This memo covers 7 crystals of space group Fddd. Their lattice parameter b, lattice parameter c and formation energy come from LDA calculations run in Quantum ESPRESSO and are given in the table that follows.

| crystal | b (Å) | c (Å) | formation energy (eV/atom) |
|---|---|---|---|
| MoSi2 | 7.9226 | 8.6686 | -0.512 |
| VSi2 | 7.8781 | 8.2951 | -0.554 |
| HfSi2 | 8.4637 | 8.7674 | -0.609 |
| ZrSi2 | 8.5557 | 8.8646 | -0.656 |
| TiSi2 | 8.1230 | 8.4290 | -0.669 |
| Na2SeO4 | 9.9093 | 12.3896 | -1.603 |
| Na2SO4 | 9.5634 | 12.1032 | -2.141 |

In most rows, a higher formation energy is paired with a smaller lattice parameter b. Treat this as a tendency, not a rule. MoSi2 and VSi2 go against this tendency. The formation energy of MoSi2 (-0.512 eV/atom) is higher than that of VSi2 (-0.554 eV/atom), yet its lattice parameter b (7.9226 Å) is larger than the lattice parameter b of VSi2 (7.8781 Å). The series TiSi2 -0.669 eV/atom, ZrSi2 -0.656 eV/atom, HfSi2 -0.609 eV/atom replaces a single element by the next one down its group, and each replacement raises the formation energy.